For 8 films that contain oxygen we calculated the surface energy, minimum direct gap and mean nearest-neighbour distance with PBE, using the unnamed plane-wave code, and the results are collected in the table below.

| crystal | crystal structure | film | surface energy (J/m²) | minimum direct gap (eV) | mean nearest-neighbour distance (Å) |
|---|---|---|---|---|---|
| ZrO2(010) | P2_1/c | 5.2 Å | 2.13 | 2.2 | 1.9813 |
| Mg3ZnO4(11-20) | R-3m | 4.5 Å | 2.04 | 0.6 | 2.0511 |
| HfO2(001) | rutile | 9.7 Å | 1.62 | 3.9 | 1.9789 |
| MgAlInO4(11-20) | R3m | 6.6 Å | 1.11 | 1.9 | 1.9201 |
| HfTiO4(100) | C2/m | 5.1 Å | 0.93 | 3.0 | 1.9385 |
| AlInCu2O4(11-20) | P-3m1 | 4.7 Å | 0.85 | 0.4 | 1.8675 |
| InCuO2(11-20) | P3m1 | 3.5 Å | 0.42 | 1.0 | 1.9613 |
| KBrO3(11-20) | R3m | 12.1 Å | 0.11 | 4.3 | 1.9062 |

Sorting the crystals by minimum direct gap gives no clear ordering of the surface energy.